## Crystals that contain oxygen: band gaps

Below are 10 crystals that contain oxygen with their band gaps. The values come from calculations with r2SCAN+rVV10, run in the unnamed plane-wave code. Before these calculations, the structures were relaxed with PBEsol. The mean atomic mass comes from the formula, not from the calculations. These calculations do not show whether all of these crystals can be made. Some exist only on paper.

```
crystal            band gap (eV)  mean atomic mass (u)
Mg6SnO7 (R-3m)               0.4                    27
VO2 (P4_2/mnm)               0.0                    28
Ti2MnFeO6 (R3)               0.0                    30
Li2TiWO6 (P4/m)              1.9                    34
TiVMo2O8 (P-1)               0.0                    35
Sr2MnGeO6 (P-3m1)            2.4                    40
Na2Cu2WO6 (C2/m)             1.5                    41
AlInCu2O4 (P-3m1)            1.0                    42
BiFeO3 (C2/m)                0.0                    63
BiFeO3 (R3c)                 0.0                    63
```

The mean band gap is 0.0 eV for the crystals that contain iron. There are 3 of them. The mean for all other crystals is 1.0 eV. Knowing the mean atomic mass does not help to predict the band gap in this set.